Calculated density and volume per atom of crystals with the zinc-blende structure

The density and volume per atom of 13 crystals with the zinc-blende structure are given below. These values come from calculations with SevenNet-0 in SevenNet.

| crystal | density (g/cm³) | volume per atom (Å³) |
|---|---|---|
| TaN | 11.990 | 13.50 |
| TaC | 11.350 | 14.12 |
| PtGe | 10.000 | 22.23 |
| TaGe | 8.622 | 24.42 |
| HgTe | 7.362 | 37.01 |
| InBi | 6.693 | 40.17 |
| ErAs | 6.154 | 32.67 |
| ZnO | 5.442 | 12.42 |
| InGe | 5.142 | 30.26 |
| BAs | 5.099 | 13.96 |
| VN | 4.930 | 10.94 |
| TiTe | 4.487 | 32.47 |
| GaP | 4.004 | 20.88 |

Now we compare the volume per atom with the density. In this table, no clear relation between them can be seen. Density is the mean atomic mass divided by the volume per atom. With the mass in u and the volume in Å³, we multiply by 1.6605 to get g/cm³. Of all the crystals, InBi has the largest volume per atom, with 40.17 Å³. At the other end stands VN, with 10.94 Å³. Compare TaC and BAs. Their volumes per atom are nearly equal, 14.12 Å³ and 13.96 Å³. Their densities differ clearly, 11.350 g/cm³ against 5.099 g/cm³.